For 6 crystals with the cubic perovskite structure, the minimum direct gaps were computed with FLEUR MaX-R8.1 using PW91. The values are collected in the table below. For the structures themselves, a prior relaxation with PBE was used. The column for mean atomic mass stands apart from the others, being derived from the formula rather than calculated.

\begin{tabular}{lrr}
\hline
crystal & minimum direct gap (eV) & mean atomic mass (u) \\
\hline
CsPbI3 & 1.491 & 144 \\
CsPbBr3 & 1.784 & 116 \\
CsPbCl3 & 2.201 & 89 \\
CsPbF3 & 2.967 & 79 \\
BaZrO3 & 3.406 & 55 \\
SrHfO3 & 3.997 & 63 \\
\hline
\end{tabular}

Where the minimum direct gap is larger, the mean atomic mass is usually lower. Counter to this trend, the minimum direct gap of SrHfO3 (3.997 eV) is larger than that of BaZrO3 (3.406 eV), and yet the mean atomic mass of SrHfO3 (63 u) is higher than that of BaZrO3 (55 u). At the upper end of the minimum direct gap values stands SrHfO3 with 3.997 eV. The lower end is held by CsPbI3, with 1.491 eV.